Crystals of space group R3m: effective electron mass and band gap

Using SIESTA with LDA, we computed the effective electron mass and band gap of 9 crystals of space group R3m. The table gives the values. The structures used here had been relaxed beforehand with r2SCAN. Band gaps from LDA tend to be smaller than measured band gaps.

\begin{tabular}{lrr}
\hline
crystal & electron mass (mₑ) & band gap (eV) \\
\hline
TaCu3SeS3 & 1.13 & 1.8 \\
Si6SnC7 & 0.40 & 0.6 \\
SiC & 0.35 & 1.9 \\
Mg3AlGaO6 & 0.33 & 3.1 \\
Al4SbAs2P & 0.33 & 0.5 \\
Al4CdAs4Se & 0.10 & 1.5 \\
Al4CdAs4Te & 0.09 & 0.6 \\
MgZnCd3Te5 & 0.07 & 0.8 \\
Al3Ga2As5 & 0.07 & 1.0 \\
\hline
\end{tabular}

Sorting the crystals by effective electron mass did not bring the band gap into any clear order. The mean band gap was 0.9 eV among the 4 crystals that contain arsenic and 1.6 eV among the rest.